**Crystals of the WC type, with calculated lattice parameter a, Poisson's ratio, Young's modulus and elastic constant C13**

The lattice parameter a, Poisson's ratio, Young's modulus and elastic constant C13 listed here for 9 crystals of the WC type are calculated values. We obtained them with PBEsol in VASP 6.6.1.

\begin{tabular}{lrrrr}
\hline
crystal & a (Å) & Poisson's ratio & Young's modulus (GPa) & C13 (GPa) \\
\hline
YNb & 3.1492 & 0.3873 & 59.1 & 60.2 \\
ZrTe & 3.7378 & 0.2509 & 157.5 & 89.2 \\
ZrSe & 3.5319 & 0.2470 & 199.6 & 101.9 \\
ZrS & 3.4132 & 0.2451 & 235.4 & 110.6 \\
VSe & 3.2767 & 0.2294 & 246.5 & 96.8 \\
TaAs & 3.3744 & 0.2472 & 285.5 & 155.6 \\
RuMo & 2.7401 & 0.3127 & 341.9 & 178.2 \\
MoC & 2.8934 & 0.2185 & 630.3 & 178.2 \\
WC & 2.9013 & 0.2095 & 714.4 & 190.0 \\
\hline
\end{tabular}

The lattice parameter a ranges from 2.7401 Å for RuMo to 3.7378 Å for ZrTe. Across the table, a larger lattice parameter a tends to go with a lower Young's modulus. Compare ZrS with YNb. Although ZrS has the larger lattice parameter a (3.4132 Å, against 3.1492 Å), its Young's modulus of 235.4 GPa is higher than the 59.1 GPa of YNb. A further exception is WC. Its lattice parameter a is larger than that of RuMo (2.9013 Å against 2.7401 Å), but its Young's modulus is higher (714.4 GPa against 341.9 GPa). Take the series ZrS 3.4132 Å, ZrSe 3.5319 Å, ZrTe 3.7378 Å. One element is replaced by the next one down its group each time, and each step raises the lattice parameter a. On average, the lattice parameter a is 3.5610 Å for the 3 crystals that contain zirconium, and 3.0558 Å for the rest.